# Elastic constant C12, transverse speed of sound, elastic constant C11 and shear modulus of crystals that contain selenium

Elastic constant C12, transverse speed of sound, elastic constant C11 and shear modulus were calculated for 9 crystals that contain selenium with PBE in VASP 6.6.1 and are collected below.

```
crystal             C12 (GPa)  transverse speed of sound (km/s)  C11 (GPa)  shear modulus (GPa)
TlSe (I4/mcm)            14.7                               1.1       31.6                    9
Hg4SeS3 (P3m1)           40.8                               1.4       68.4                   15
MgSe (wurtzite)          37.5                               2.2       68.5                   16
ZnHgSe2 (P3m1)           36.7                               1.7       68.6                   18
Cd2Hg2SeS3 (P3m1)        42.4                               1.6       71.3                   15
ZnSe (zinc blende)       45.0                               2.3       79.2                   27
GeSnSeS (P4/mmm)         56.5                               2.5       93.1                   32
Zn2TeSe (P4/mmm)         44.8                               2.1      101.6                   28
ZnBe3Se4 (P-43m)         49.5                               3.1      112.3                   44
```

The highest transverse speed of sound belongs to ZnBe3Se4 (3.1 km/s) and the lowest to TlSe (1.1 km/s). In most rows a higher shear modulus goes with a higher transverse speed of sound. Exception: ZnHgSe2 has the higher shear modulus (18 GPa vs 16 GPa for MgSe), but its transverse speed of sound is lower (1.7 km/s vs 2.2 km/s). Averaged over the 3 crystals that contain mercury, the transverse speed of sound is 1.6 km/s. Over the rest it is 2.2 km/s.